Each row is one of 10 point defects in crystals that contain manganese, with its calculated outward shift of the neighbours and maximum shift of a host atom. The method was MACE-MPA-0, and the program was MACE 0.3.16.

```
crystal	crystal structure	defect	mean outward shift of neighbours (Å)	max. shift of a host atom (Å)
Sr2TiMnO6	Fm-3m	Ti-on-Sr antisite, cell of 40 atoms	-0.05	0.519
MnCoF4	Cmm2	Mn vacancy, cell of 23 atoms	0.20	0.351
CaMn2Si4O12	C2	O vacancy (site 2 of 6), cell of 37 atoms	-0.17	0.323
Sr2MnO4	I4/mmm	O vacancy (next to 1 Mn), cell of 27 atoms	0.20	0.230
MnCdSe2	Cm	Mn vacancy, cell of 31 atoms	0.06	0.220
Mn2RuSi	F-43m	Mn vacancy (next to 4 Mn and 4 Si), cell of 31 atoms	-0.10	0.143
MnGa4	Im-3m	Mn-on-Ga antisite, cell of 30 atoms	0.06	0.132
Li2MnN2	P-3m1	N vacancy, cell of 44 atoms	0.10	0.130
MnB2	P6/mmm	B vacancy, cell of 23 atoms	-0.08	0.077
MnAl2Ni	P4/mmm	Al vacancy, cell of 31 atoms	-0.05	0.077
```

In this table the outward shift of the neighbours neither rises nor falls with the maximum shift of a host atom in any clear way. Split the table. The 3 crystals that contain oxygen average 0.357 Å in maximum shift of a host atom, the remaining ones 0.161 Å.